# Results for crystals that contain yttrium: density and mean nearest-neighbour distance

Calculations with MACE-MPA-0+D3(BJ), carried out in MACE, gave the density and mean nearest-neighbour distance of 10 crystals that contain yttrium shown in the table. The mean atomic mass was not calculated but followed directly from the formula of each crystal.

| crystal | density (g/cm³) | mean atomic mass (u) | mean nearest-neighbour distance (Å) |
|---|---|---|---|
| Sr2YFeO6 (Fm-3m) | 5.18 | 41.6 | 2.1067 |
| YF3 (Immm) | 3.89 | 36.5 | 2.2770 |
| LaYO3 (C2/m) | 6.13 | 55.2 | 2.3062 |
| Y2CdSe4 (P-6m2) | 4.45 | 86.6 | 2.6790 |
| Ba2YNbO6 (Fm-3m) | 5.96 | 55.2 | 2.2378 |
| YScAl2N4 (I-4m2) | 4.69 | 30.5 | 2.0313 |
| Y2InN3 (P4/mmm) | 6.62 | 55.8 | 2.3786 |
| Y4Cu4Se3SO4 (I4mm) | 6.20 | 58.9 | 2.3316 |
| La2LuYO6 (Pm) | 7.20 | 63.8 | 2.2746 |
| YHSe (P-6m2) | 5.71 | 56.3 | 2.4483 |

A tendency was seen for the mean atomic mass to be higher in crystals with a larger mean nearest-neighbour distance. Compared with La2LuYO6, Y2InN3 had a larger mean nearest-neighbour distance (2.3786 Å against 2.2746 Å) but a lower mean atomic mass (55.8 u against 63.8 u), contrary to the trend. An additional deviation was observed between YF3 and Ba2YNbO6. Compared with Ba2YNbO6, YF3 showed a larger mean nearest-neighbour distance (2.2770 Å against 2.2378 Å), while its mean atomic mass was lower (36.5 u against 55.2 u).